Surface energy, density of states near the Fermi level and work function of films with (11-20) faces from calculation

The table below lists the surface energy, density of states near the Fermi level and work function of 8 films with (11-20) faces. I calculated all values with LDA in GPAW 26.7.0.

| crystal | crystal structure | film | surface energy (J/m²) | DOS within 0.2 eV of the Fermi level (states/eV per atom) | work function (eV) |
|---|---|---|---|---|---|
| Nb2N(11-20) | P-31m | 10.5 Å | 3.448 | 0.63 | 3.747 |
| HfTiN2(11-20) | P-6m2 | 7.5 Å | 3.180 | 0.61 | 4.060 |
| MoN(11-20) | P6_3/mmc | 4.2 Å | 2.897 | 0.47 | 4.328 |
| YTaC2(11-20) | R-3m | 8.1 Å | 2.881 | 0.32 | 3.677 |
| MgB2(11-20) | P6/mmm | 7.6 Å | 2.786 | 0.32 | 4.663 |
| PtBi(11-20) | NiAs type | 6.5 Å | 0.943 | 0.55 | 4.798 |
| SrLaGe4(11-20) | P6/mmm | 4.4 Å | 0.805 | 0.42 | 3.932 |
| Si3Ge2C(11-20) | P3m1 | 7.2 Å | 0.803 | 0.22 | 4.882 |

I find the highest density of states near the Fermi level for Nb2N(11-20), 0.63 states/eV per atom, and the lowest for Si3Ge2C(11-20), 0.22 states/eV per atom. A higher density of states near the Fermi level usually goes with a higher surface energy here. PtBi(11-20) and YTaC2(11-20) go against this: with 0.55 states/eV per atom against 0.32 states/eV per atom, PtBi(11-20) has the higher density of states near the Fermi level, while its surface energy (0.943 J/m²) is lower than that of YTaC2(11-20) (2.881 J/m²). If I take the 3 crystals that contain nitrogen, their densities of states near the Fermi level average 0.57 states/eV per atom. For the rest of the table the average is 0.37 states/eV per atom.